Values of bulk modulus, transverse speed of sound, elastic constant C33 and lattice parameter c for a set of crystals of the NiAs type

All values in the table come from MACE-MPA-0 calculations in MACE 0.3.16, and they cover the bulk modulus, transverse speed of sound, elastic constant C33 and lattice parameter c of 15 crystals of the NiAs type.

```
crystal  bulk modulus (GPa)  transverse speed of sound (km/s)  C33 (GPa)  c (Å)
TiAl                    117                             3.691        248   9.21
CoRu                    250                             3.469        430   8.32
NbSe                    165                             3.234        272   7.15
AlRu                    175                             3.050        276   7.76
AlAs                     81                             2.762        149   6.16
NiPd                    172                             2.632        317   8.48
NiSb                    109                             2.605        178   5.17
FePd                    165                             2.559        316   8.72
MgTe                     48                             2.169        100   6.86
NiTe                     93                             2.069        138   5.35
SmY                      41                             2.050         81  11.58
PdSb                    101                             1.763        156   5.60
SmGd                     40                             1.763         79  11.61
NiSe                    113                             1.735        182   5.26
PtPb                     81                             1.354        190   5.58
```

Where the elastic constant C33 is higher, the bulk modulus tends to be higher too. Against this, PtPb has a higher elastic constant C33 than PdSb (190 GPa against 156 GPa), while its bulk modulus is lower: 81 GPa against 101 GPa. Of all the crystals here, CoRu has the highest elastic constant C33 (430 GPa) and SmGd the lowest (79 GPa).